**Overview of density of states near the Fermi level and electron mean free path at 300 K in crystals of space group P4/mmm that contain carbon**

For 15 crystals of space group P4/mmm that contain carbon, the density of states near the Fermi level and electron mean free path at 300 K were calculated with PBEsol using the unnamed plane-wave code, and the results are given below.

| crystal | DOS within 0.2 eV of the Fermi level (states/eV per atom) | electron mean free path at 300 K (nm) |
|---|---|---|
| ZrHfC2 | 0.142 | 22 |
| Zr3HfC4 | 0.145 | 22 |
| Hf2CN | 0.219 | 10 |
| Zr2CN | 0.251 | 9 |
| HfTiCN | 0.283 | 7 |
| HfNbC2 | 0.298 | 6 |
| Ti2CN | 0.306 | 7 |
| ZrNbC2 | 0.310 | 6 |
| Zr4CN3 | 0.313 | 6 |
| TiTaNb2C4 | 0.320 | 5 |
| TiTa3C4 | 0.325 | 5 |
| TiTaCN | 0.340 | 5 |
| HfNbCN | 0.350 | 4 |
| Ti4CN3 | 0.380 | 5 |
| TiVC2 | 0.408 | 4 |

The highest density of states near the Fermi level in the table belongs to TiVC2 (0.408 states/eV per atom), the lowest to ZrHfC2 (0.142 states/eV per atom). Where the density of states near the Fermi level is higher, the electron mean free path at 300 K is usually shorter. Against this tendency, Ti2CN combines a higher density of states near the Fermi level than HfNbC2 (0.306 states/eV per atom against 0.298 states/eV per atom) with an electron mean free path at 300 K that is longer (7 nm against 6 nm). The 5 crystals that contain zirconium have a mean density of states near the Fermi level of 0.232 states/eV per atom, the others a mean of 0.323 states/eV per atom. The series Ti2CN 0.306 states/eV per atom, Zr2CN 0.251 states/eV per atom, Hf2CN 0.219 states/eV per atom changes only one element, down its group, and the density of states near the Fermi level decreases each time.